For 17 crystals that contain selenium we calculated the band gaps with GLLB-SC in GPAW. The values are set out in the following table. The crystal structures were relaxed beforehand with PBE. The mean atomic mass is not a calculated result: it follows directly from the chemical formula.

```
crystal              mean atomic mass (u)  band gap (eV)
Be4SeS3 (P-43m)                     26.40          4.355
Be4Se3S (P-43m)                     38.13          4.208
Zn3Be3Se2S4 (Cm)                    42.45          4.479
MgZnSeS (P3m1)                      50.18          3.028
Mg2GeSe4 (I-4)                      62.45          2.830
Mg3CdSe4 (P-43m)                    62.65          3.645
ZnSe (zinc blende)                  72.18          2.078
MgZn2CdSe4 (Pm)                     72.92          2.155
MgSn4Se2S3 (Cm)                     75.33          0.560
SnPSe3 (P2_1/c)                     77.32          2.243
Sc2Ge3Te3Se3 (C2/m)                 84.32          0.962
RuSe2 (Pa-3)                        86.34          1.092
In2CdSe4 (I-42m)                    93.99          1.648
ZnCd2TeSe2 (P3m1)                   95.96          1.139
Cd6Te3Se2S (Cm)                    103.94          0.905
Bi2SeO2 (I4/mmm)                   105.79          1.543
ZnPb2Se2S (Cm)                     111.63          2.138
```

Zn3Be3Se2S4 shows the largest band gap in the table, at 4.479 eV, whilst MgSn4Se2S3 shows the smallest, at 0.560 eV. On the whole, crystals with a larger band gap have a lower mean atomic mass. Compare ZnPb2Se2S with MgSn4Se2S3: band gap 2.138 eV against 0.560 eV, mean atomic mass 111.63 u against 75.33 u. Here the larger band gap comes with a higher mean atomic mass, contrary to the tendency.